## Computed Young's modulus, mean nearest-neighbour distance, elastic constant C13 and density of selected crystals of space group R3m

The table below gives the Young's modulus, mean nearest-neighbour distance, elastic constant C13 and density of 7 crystals of space group R3m. All values were calculated with PBE in VASP.

| crystal | Young's modulus (GPa) | mean nearest-neighbour distance (Å) | C13 (GPa) | density (g/cm³) |
|---|---|---|---|---|
| YSc2AlN4 | 301.1 | 2.2361 | 88.2 | 4.71 |
| ScAgS2 | 63.4 | 2.5188 | 48.5 | 4.26 |
| GeSe | 59.3 | 2.6737 | 21.4 | 5.32 |
| GeS | 64.0 | 2.5540 | 23.6 | 4.14 |
| MgGeN2 | 175.1 | 1.8924 | 52.8 | 4.21 |
| InBPN | 183.6 | 1.8232 | 56.0 | 5.00 |
| GeTe | 57.6 | 2.8511 | 18.1 | 5.91 |

As a rule, the elastic constant C13 is higher where the Young's modulus is higher, though the rule is not strict. Compare GeS with ScAgS2. The Young's modulus of GeS is higher (64.0 GPa against 63.4 GPa), while its elastic constant C13 is lower (23.6 GPa against 48.5 GPa), contrary to the tendency.